**Band gaps calculated for crystals of space group R-3m**

The band gaps of 11 crystals of space group R-3m, calculated at the LAK level with VASP, are listed in the table. Structural relaxation was performed separately, using PBEsol, before the properties were computed. Unlike the other quantities, the mean atomic mass is fixed by the chemical formula and requires no calculation.

| crystal | mean atomic mass (u) | band gap (eV) |
|---|---|---|
| Sc3GaN4 | 32.6 | 1.123 |
| Sc3InN4 | 38.2 | 1.269 |
| Ca2SbI | 82.2 | 1.451 |
| AlAgO2 | 41.7 | 2.171 |
| Mg3ZnO4 | 25.3 | 4.347 |
| RuSi | 64.6 | 0.000 |
| AgHF2 | 36.7 | 1.734 |
| Sc3AlN4 | 27.2 | 0.836 |
| ZrHfSe4 | 97.6 | 0.000 |
| NaLi6Sc | 13.7 | 0.000 |
| Co3Cu | 60.1 | 0.000 |

A steady rise in band gap is observed along the series Sc3AlN4 0.836 eV, Sc3GaN4 1.123 eV, Sc3InN4 1.269 eV, in which one element is exchanged for successively heavier members of the same group. The mean atomic mass and the band gap of the listed crystals do not appear to be correlated in any clear way.